**Distance to the site's neighbours, maximum atomic spin moment and change in volume per atom of point defects in crystals that contain oxygen: calculated values**

For 12 point defects in crystals that contain oxygen, the distance to the site's neighbours, maximum atomic spin moment and change in volume per atom were calculated with PBEsol using VASP 6.6.1, and the values are given below.

```
crystal	crystal structure	defect	mean distance to neighbours (Å)	max. spin moment of an atom (μB)	change in volume (%)
Hf2FeNiO6	R3	12.5% Ga	2.04	3.772	-1.62
NbFeO4	I-4m2	Ni-doped, cell of 36 atoms	2.02	3.642	-0.86
Ta2O5	Cmmm	5% N	1.99	0.496	-0.15
MgZnO2	Pm	N-doped, cell of 32 atoms	2.02	0.447	0.55
Co3O4	Fd-3m	Zn-doped, cell of 28 atoms	1.94	2.217	0.74
LiInO	P4/mmm	25% Co	1.90	0.928	1.43
CrNiO4	Cmcm	25% Nb	1.84	1.279	1.65
La2SO2	P-3m1	25% As, +3% biaxial strain in the (0001) plane	3.09	0.310	1.78
TiO2	P6_222	Cl-doped, cell of 27 atoms	2.36	0.262	2.13
HfTiV2O8	Immm	4.17% N	1.99	1.152	2.16
LuBO3	R-3c	16.7% Zn	1.82	0.153	2.75
SiO2	P3_121	Ga-doped, cell of 27 atoms	1.81	0.146	3.18
```

Where the change in volume per atom is larger, the maximum atomic spin moment is mostly smaller. One exception is given by CrNiO4 with 25% Nb, whose change in volume per atom (1.65 %) is larger than that of Ta2O5 with 5% N (-0.15 %) while its maximum atomic spin moment (1.279 μB) is larger than that of Ta2O5 with 5% N (0.496 μB). A further exception is found for HfTiV2O8 with 4.17% N and N-doped MgZnO2: the change in volume per atom of HfTiV2O8 with 4.17% N is larger (2.16 % against 0.55 %), yet its maximum atomic spin moment is larger (1.152 μB against 0.447 μB).